The following table gathers the Young's modulus, density and transverse speed of sound of 14 crystals that contain boron. All values come from calculations with PET-OMat-S, carried out in UPET.

```
crystal,Young's modulus (GPa),density (g/cm³),transverse speed of sound (km/s)
CrMoB8 (C2/m),529,4.9,6.88
RuB2 (Fddd),445,7.6,4.86
B12AsP (R3m),379,3.1,7.27
Fe3CoB2 (Fmm2),316,7.7,4.02
CoNiB (Ima2),276,8.2,3.58
FeCoNi6B4 (Amm2),262,8.1,3.50
Fe3B (Cmcm),259,7.6,3.70
MnNiB2P2 (Pm),217,5.1,4.10
B6Sb5As (P3m1),198,5.9,3.79
Rh2B (Pnnm),173,9.9,2.52
HfTiB2 (P4/mmm),139,7.9,2.53
GaIn2BSb4 (R3m),53,5.5,1.93
Li4GaBSb2 (R-3m),34,4.2,1.73
Na3BSe2S (Cc),23,2.7,1.87
```

In the table, Rh2B has the highest density and Na3BSe2S the lowest, with values of 9.9 g/cm³ and 2.7 g/cm³ respectively. The density does not appear to follow the Young's modulus in any clear way across this table.